# Crystals that contain carbon: calculated longitudinal speed of sound, density, mean nearest-neighbour distance and transverse speed of sound

We calculated the longitudinal speed of sound, density, mean nearest-neighbour distance and transverse speed of sound of 12 crystals that contain carbon with PET-MAD-S 1.6, using UPET, and the results are collected in the table.

```
crystal     structure  longitudinal speed of sound (km/s)  density (g/cm³)  mean nearest-neighbour distance (Å)  transverse speed of sound (km/s)
Si3PbC4          Pmm2                               7.968             5.84                                 1.93                              4.82
Zr3HfSi4C8         Cm                               6.631             5.38                                 1.96                              3.10
CaP2C            R-3m                               4.859             1.77                                 1.96                              1.85
TiNbCN          P-6m2                               7.552             5.64                                 2.08                              4.05
Si3Ge2SnC2         Cm                               6.416             4.68                                 2.09                              3.74
TiTaNb2C4        P2/m                               7.213             8.77                                 2.21                              4.34
Hf4TaNb2C7         Cm                               6.375            11.68                                 2.25                              3.84
Hf2TaC3          Immm                               5.832            13.29                                 2.26                              3.50
Ti2GaC           R-3m                               7.081             5.41                                 2.29                              4.28
Zr5CN4           R-3m                               7.566             7.05                                 2.30                              4.49
Ta2SiC           R-3m                               5.094            12.15                                 2.31                              2.59
HfC         rock salt                               5.998            12.65                                 2.32                              3.73
```

The longitudinal speed of sound and the transverse speed of sound tend to move together. A higher longitudinal speed of sound usually comes with a higher transverse speed of sound, but not in every case. Zr3HfSi4C8 does not fit this tendency: its longitudinal speed of sound is higher than that of Hf4TaNb2C7 (6.631 km/s against 6.375 km/s), yet its transverse speed of sound is lower (3.10 km/s against 3.84 km/s). The 3 crystals that contain titanium have a mean longitudinal speed of sound of 7.282 km/s, the others one of 6.304 km/s. No crystal in the table exceeds Si3PbC4 in longitudinal speed of sound, which reaches 7.968 km/s there, and none falls below CaP2C, at 4.859 km/s.